**Crystals of the CdI2 type: elastic constant C12, Young's modulus and elastic constant C13**

Listed below are the elastic constant C12, Young's modulus and elastic constant C13 of 6 crystals of the CdI2 type, as calculated with SevenNet-0+D3(BJ) in SevenNet 0.13.0.

```
crystal  C12 (GPa)  Young's modulus (GPa)  C13 (GPa)
ZrSe2         29.7                   46.2       14.2
HfSe2         31.3                   51.5       14.3
MgBr2         18.4                   23.6        4.4
CdCl2         18.9                   21.9        7.4
MgCl2         16.5                   29.3        4.6
MgI2          15.9                   19.7        6.2
```

Sorting by elastic constant C12 brings out a trend: the Young's modulus is mostly higher where the elastic constant C12 is higher, even if not in every case. One exception is CdCl2: its elastic constant C12 is higher than that of MgCl2 (18.9 GPa against 16.5 GPa), yet its Young's modulus is lower, at 21.9 GPa against 29.3 GPa. Along MgCl2 29.3 GPa, MgBr2 23.6 GPa, MgI2 19.7 GPa, where one element moves down its group of the periodic table, the Young's modulus goes down at every step.